### Crystals that contain silver: density of states near the Fermi level and Fermi velocity

We look at 9 crystals that contain silver. Their density of states near the Fermi level and Fermi velocity were calculated with PBE. The code was GPAW. Before these calculations, the structures had been relaxed with PBEsol.

```
crystal  structure  DOS within 0.2 eV of the Fermi level (states/eV per atom)  mean Fermi velocity (×10⁵ m/s)
Ag2Au       I4/mmm                                                      0.263                           12.35
InAg          R-3m                                                      0.368                           11.79
AlNiAg2      F-43m                                                      0.409                            8.62
BaGaAg2       R-3m                                                      0.554                            5.63
MnAg3         Cmmm                                                      0.466                            5.33
GaAgSeO        R3m                                                      0.238                            4.25
Cu2AgIr       C2/m                                                      0.656                            4.02
Co3Ag         Pmmm                                                      1.089                            2.78
CoCuAg2       Pmm2                                                      0.934                            2.74
```

The highest density of states near the Fermi level in the table belongs to Co3Ag. The lowest belongs to GaAgSeO. Sort the crystals by Fermi velocity. The density of states near the Fermi level then mostly falls along the list. So a higher Fermi velocity tends to go with a lower density of states near the Fermi level. Compare AlNiAg2 with GaAgSeO. AlNiAg2 has the higher Fermi velocity: 8.62 ×10⁵ m/s against 4.25 ×10⁵ m/s. Its density of states near the Fermi level is higher, though: 0.409 states/eV per atom against 0.238 states/eV per atom.